### Table of ionisation energy and mean nearest-neighbour distance for films that contain sulfur

I used VASP 6.6.1 with PBEsol to calculate the ionisation energy and mean nearest-neighbour distance of 8 films that contain sulfur. The table collects the results.

```
crystal	crystal structure	film	ionisation energy (eV)	mean nearest-neighbour distance (Å)
AgGaS2(110)	I-42d	8.0 Å	5.974	2.2912
CdHgS2(100)	Pmn2_1	4.2 Å	5.899	2.4438
ZnHgSeS(11-20)	P3m1	4.0 Å	5.857	2.3537
Zr2HfS6(11-20)	P-3m1	9.4 Å	5.125	2.4841
Zn5TeS4(100)	I-4m2	7.8 Å	5.057	2.3078
K2S3(100)	Cmc2_1	7.1 Å	4.676	2.4836
KSbS2(001)	C2/c	8.8 Å	4.584	2.6043
PbS(001)	rock salt	14.7 Å	4.308	2.8229
```

No crystal here has an ionisation energy above that of AgGaS2(110) (5.974 eV) or below that of PbS(001) (4.308 eV). Crystals with a larger mean nearest-neighbour distance mostly have a lower ionisation energy. I note CdHgS2(100) and Zn5TeS4(100) as one departure from the rule. The mean nearest-neighbour distance of CdHgS2(100) (2.4438 Å) is larger than that of Zn5TeS4(100) (2.3078 Å), and still its ionisation energy, 5.899 eV, is higher than 5.057 eV.